# Volume per atom and elastic constant C33 of crystals that contain hafnium: calculated values

This table gives calculated values of the volume per atom and elastic constant C33 for 10 crystals that contain hafnium. The calculations used SevenNet-0 and were carried out in SevenNet 0.13.0.

| crystal | structure | volume per atom (Å³) | C33 (GPa) |
|---|---|---|---|
| HfWN2 | P-3m1 | 10.66 | 759.00 |
| HfTiPb2O6 | R3m | 13.66 | 196.00 |
| Hf4CN2 | I4/mmm | 13.69 | 336.12 |
| CaHf2PbO6 | P4/mmm | 14.05 | 327.43 |
| SrHf2SnO6 | P4/mmm | 14.22 | 324.45 |
| BaSr2Hf3O9 | P4/mmm | 14.41 | 324.05 |
| HfNiRuSi2 | I-4m2 | 14.61 | 295.94 |
| Hf2Co | I4/mcm | 17.87 | 118.35 |
| ZrHf4Al3 | P-6m2 | 20.19 | 147.82 |
| Zr2HfTiSe8 | P-4m2 | 23.23 | 141.06 |

The values of the volume per atom span the interval between 10.66 Å³, found for HfWN2, and 23.23 Å³, found for Zr2HfTiSe8. In general, the elastic constant C33 tends to be lower where the volume per atom is larger. One deviation concerns SrHf2SnO6 and HfTiPb2O6. The volume per atom is larger for SrHf2SnO6, at 14.22 Å³ against 13.66 Å³, but the elastic constant C33 of SrHf2SnO6, 324.45 GPa, is higher than that of HfTiPb2O6, 196.00 GPa.